Using VASP 6.6.1 with mBJ, we computed the effective electron mass and band gap for a set of 11 crystals that contain germanium, listed in the table that follows. The geometries used here come from an earlier relaxation with PBEsol. The mean atomic mass in the table is not a calculated result but follows directly from each formula.

| crystal | structure | mean atomic mass (u) | electron mass (mₑ) | band gap (eV) |
|---|---|---|---|---|
| GeO2 | I-42d | 35 | 0.67 | 6.3 |
| Zr2GeO6 | C2 | 39 | 1.44 | 5.5 |
| MgGeO3 | C2/m | 29 | 0.45 | 4.8 |
| ZrSi2GeN4O2 | P1 | 31 | 1.61 | 4.3 |
| ZrGe3O8 | C2/m | 36 | 0.39 | 3.7 |
| HfGeO4 | Cmmm | 53 | 0.43 | 3.5 |
| SiGe2SnO8 | Pm | 35 | 0.32 | 3.5 |
| Ge3SnO8 | C2/m | 39 | 0.30 | 3.1 |
| GeSnS4 | I-4 | 53 | 0.54 | 2.9 |
| ZrPtGe | half-Heusler | 120 | 1.19 | 1.4 |
| CdGeN2 | R-3m | 53 | 0.16 | 1.3 |

On the whole, the mean atomic mass and the band gap run against each other: where the mean atomic mass is higher, the band gap tends to be smaller. Not every crystal fits, though. Zr2GeO6 has a mean atomic mass of 39 u against 35 u for SiGe2SnO8, but its band gap, at 5.5 eV, is larger than the 3.5 eV of SiGe2SnO8. Splitting the table helps here: crystals that contain oxygen (8 of them) average 4.3 eV in band gap, the remaining ones 1.9 eV. The band gap spans from 1.3 eV for CdGeN2 up to 6.3 eV for GeO2.